# Results for crystals of four elements: Young's modulus, volume per atom and elastic constant C12

Here the calculated Young's modulus, volume per atom and elastic constant C12 are shown for 15 crystals of four elements. The values come from PET-OMat-S+D3(BJ) calculations carried out in UPET.

```
crystal             Young's modulus (GPa)  volume per atom (Å³)  C12 (GPa)
In8Te3Se3S2 (P3m1)                  34.51                 30.80         22
BiSbSe2S (R3m)                      43.14                 26.48         24
InSbTe2S (R3m)                      18.86                 28.37         44
Na2MoSnO6 (R-3)                    153.75                 11.79         91
Zn4P2IBr (P3m1)                     31.49                 24.33         42
YBiSe2S (R3m)                       43.93                 26.87         22
Y2ScGaN4 (R3m)                     195.36                 12.35        135
SiGeSn4C4 (I-4)                    188.16                 16.51         61
ScSbTe2S (R3m)                      60.58                 27.26         28
MnBiSbTe4 (R3m)                     48.78                 29.98         24
LaFe2BiO6 (R3)                     174.34                 12.40        125
Mg4Te2SeS (P-42m)                   36.36                 28.17         42
ZrHf2Se5S (P3m1)                    69.11                 23.87         28
ScInB2S6 (R-3)                      85.27                 19.00         61
Zn3CdSeS3 (R3m)                     70.70                 21.58         51
```

As a general tendency, the volume per atom and the Young's modulus move in opposite directions: crystals whose volume per atom is larger usually have a lower Young's modulus. This does not hold for MnBiSbTe4 and Zn4P2IBr. Although MnBiSbTe4 has the larger volume per atom of the two (29.98 Å³ against 24.33 Å³), its Young's modulus is higher, at 48.78 GPa against 31.49 GPa. Among the crystals, 9 contain sulfur. Their mean Young's modulus is 51.38 GPa, compared with 131.98 GPa for the remaining ones. The two ends of the Young's modulus column are Y2ScGaN4, whose value of 195.36 GPa is the highest, and InSbTe2S, whose value of 18.86 GPa is the lowest.